The values in the table are computed ones: the formation energy, density and lattice parameter a of 7 crystals of space group P4mm that contain ruthenium, from PBEsol runs in GPAW 26.7.0. The mean atomic mass in the table is not a result of the calculations but follows directly from the formula.

| crystal | formation energy (eV/atom) | mean atomic mass (u) | density (g/cm³) | a (Å) |
|---|---|---|---|---|
| CoNi2RuSi8 | −0.47 | 41.8 | 5.21 | 3.805 |
| Al3NiRhRu | −0.81 | 57.3 | 7.43 | 2.978 |
| Ti2Al3NiRu4 | −0.69 | 64.0 | 7.92 | 3.021 |
| MgZrInRu | −0.32 | 82.9 | 7.38 | 3.270 |
| TiAlIrRu | −0.88 | 92.0 | 11.05 | 3.042 |
| CoNiPtRu3 | 0.15 | 102.7 | 13.47 | 2.631 |
| Co2Ni2Pt3Ru | −0.02 | 115.2 | 15.17 | 2.644 |

- The lattice parameter a spans the range from 2.631 Å for CoNiPtRu3 to 3.805 Å for CoNi2RuSi8.
- If you compare two crystals from the table, the one with the larger lattice parameter a usually has the lower density.
- An example that breaks the trend is TiAlIrRu, which has a larger lattice parameter a than Al3NiRhRu (3.042 Å and 2.978 Å) but a density that is higher (11.05 g/cm³ and 7.43 g/cm³).